Densities of states near the Fermi level of crystals of space group P3m1

The table below lists densities of states near the Fermi level for 17 crystals of space group P3m1, calculated with PBE in GPAW. Mean atomic mass is taken from the formula and is not an output of the calculations.

| crystal | mean atomic mass (u) | DOS within 0.2 eV of the Fermi level (states/eV per atom) |
|---|---|---|
| GaBAs2 | 57.59 | 0.046 |
| SiGe2Pb3 | 132.49 | 0.152 |
| Ge2C | 52.42 | 0.221 |
| Ge2Pb5C3 | 121.73 | 0.249 |
| NbSi3Ge2C2 | 43.31 | 0.274 |
| GaInAsN | 68.37 | 0.303 |
| Hf3Al2WC2 | 99.66 | 0.305 |
| Nb3Al2WC2 | 67.57 | 0.381 |
| In3CoCu | 93.39 | 0.397 |
| Mn3TeS2 | 59.42 | 0.437 |
| TaVN2 | 64.98 | 0.465 |
| TaGe2Pb2C | 125.44 | 0.466 |
| Pd2Ir2SiGe | 116.33 | 0.529 |
| TaCrCo | 97.29 | 0.880 |
| TiAlIr | 89.02 | 1.040 |
| Co3Rh2Ru | 80.61 | 1.095 |
| Co7SiGe | 57.03 | 1.110 |

In this table, density of states near the Fermi level and mean atomic mass show no clear relation. Of all entries, Co7SiGe shows the highest density of states near the Fermi level and GaBAs2 the lowest: 1.110 states/eV per atom against 0.046 states/eV per atom. The density of states near the Fermi level of TaVN2 is 0.465 states/eV per atom, close to 0.466 states/eV per atom for TaGe2Pb2C. Their mean atomic mass values, 64.98 u and 125.44 u, are clearly apart. Mean density of states near the Fermi level is 0.871 states/eV per atom for the 4 crystals that contain cobalt and 0.374 states/eV per atom for the rest.